For 12 crystals of space group P3m1, we calculated elastic constant C44, volume per atom, Poisson's ratio and elastic constant C11 with SevenNet-l3i5 as implemented in SevenNet 0.13.0, and the results are collected below. Not every crystal in this list is known to be makeable, and some exist only on paper. Calculations of this kind cannot settle that.

```json
[
  {"crystal": "InAuPdSn", "C44 (GPa)": 21.14, "volume per atom (Å³)": 22.1, "Poisson's ratio": 0.4098, "C11 (GPa)": 93},
  {"crystal": "Si5Ge2C3", "C44 (GPa)": 7.16, "volume per atom (Å³)": 13.8, "Poisson's ratio": 0.3842, "C11 (GPa)": 176},
  {"crystal": "ZnCdNiSn", "C44 (GPa)": 12.70, "volume per atom (Å³)": 19.6, "Poisson's ratio": 0.3801, "C11 (GPa)": 75},
  {"crystal": "CoCuPt", "C44 (GPa)": 55.58, "volume per atom (Å³)": 12.8, "Poisson's ratio": 0.3780, "C11 (GPa)": 394},
  {"crystal": "FeNiPt", "C44 (GPa)": 35.08, "volume per atom (Å³)": 12.6, "Poisson's ratio": 0.3709, "C11 (GPa)": 305},
  {"crystal": "Cd4TeSeS2", "C44 (GPa)": 12.01, "volume per atom (Å³)": 29.5, "Poisson's ratio": 0.3650, "C11 (GPa)": 63},
  {"crystal": "CdSnN2", "C44 (GPa)": 29.57, "volume per atom (Å³)": 16.4, "Poisson's ratio": 0.3559, "C11 (GPa)": 154},
  {"crystal": "MgSnAs2", "C44 (GPa)": 12.27, "volume per atom (Å³)": 28.5, "Poisson's ratio": 0.3541, "C11 (GPa)": 68},
  {"crystal": "ScGaN2", "C44 (GPa)": 42.60, "volume per atom (Å³)": 13.2, "Poisson's ratio": 0.3497, "C11 (GPa)": 243},
  {"crystal": "Mg6TeS5", "C44 (GPa)": 16.15, "volume per atom (Å³)": 24.8, "Poisson's ratio": 0.3399, "C11 (GPa)": 77},
  {"crystal": "Zn2TeSe", "C44 (GPa)": 17.71, "volume per atom (Å³)": 26.7, "Poisson's ratio": 0.3228, "C11 (GPa)": 77},
  {"crystal": "Ta2NbCN2", "C44 (GPa)": 135.07, "volume per atom (Å³)": 11.2, "Poisson's ratio": 0.2895, "C11 (GPa)": 527}
]
```

As a rule, crystals with a higher elastic constant C11 here have a smaller volume per atom, though not every pair follows it. The tendency does not hold for Mg6TeS5 compared with ZnCdNiSn. Although the elastic constant C11 of Mg6TeS5 is higher, at 77 GPa against 75 GPa, its volume per atom of 24.8 Å³ is larger than the 19.6 Å³ of ZnCdNiSn.